Table of band gaps for crystals of two elements

The following values of band gaps for 10 crystals of two elements are calculated, not measured. The calculations used r2SCAN+SOC as implemented in the unnamed code. The mean atomic mass is not a calculated result but follows directly from the formula.

| crystal | structure | band gap (eV) | mean atomic mass (u) |
|---|---|---|---|
| MoS2 | P-3m1 | 0.0 | 53.36 |
| Ta3N5 | Cmcm | 1.6 | 76.61 |
| BaS3 | P-42_1m | 1.8 | 58.38 |
| TeO2 | P4_12_12 | 3.4 | 53.20 |
| InI | Cmcm | 1.5 | 120.86 |
| SbAs | R3m | 0.0 | 98.34 |
| MgTe | rock salt | 0.7 | 75.95 |
| RuAs2 | Pnnm | 0.6 | 83.64 |
| TiAs | NiAs type | 0.0 | 61.39 |
| RuSb2 | Pnnm | 0.2 | 114.86 |

In this table there is no clear relation between the band gap and the mean atomic mass. The 3 crystals that contain arsenic have a mean band gap of 0.2 eV. For the remainder the mean is 1.3 eV.